Using VASP at the PBEsol level, we obtain the density, Poisson's ratio and mean nearest-neighbour distance of 9 crystals that contain aluminium, listed in the table.

```
crystal        structure  density (g/cm³)  Poisson's ratio  mean nearest-neighbour distance (Å)
TaAlCuPt           F-43m            13.08            0.415                                2.679
AlGaAu      half-Heusler             8.94            0.374                                2.607
ScAl2In3N6          P31m             5.41            0.319                                1.984
AlGa2As2N           P3m1             4.98            0.308                                2.197
Al4AsN3            P-43m             3.58            0.297                                2.011
ThAl8Cu4          I4/mmm             5.84            0.287                                2.634
LaScAl4            F-43m             4.04            0.262                                2.925
ZrAl2Cu           P4/nmm             5.31            0.257                                2.705
YVAl6               I4mm             3.74            0.188                                2.752
```

TaAlCuPt has the highest Poisson's ratio in the table (0.415), and YVAl6 has the lowest Poisson's ratio (0.188). In most cases a higher Poisson's ratio comes with a higher density. A comparison of Al4AsN3 and ZrAl2Cu runs against this tendency. Al4AsN3 has the higher Poisson's ratio of the two (0.297 against 0.257), while its density (3.58 g/cm³) is lower than that of ZrAl2Cu (5.31 g/cm³).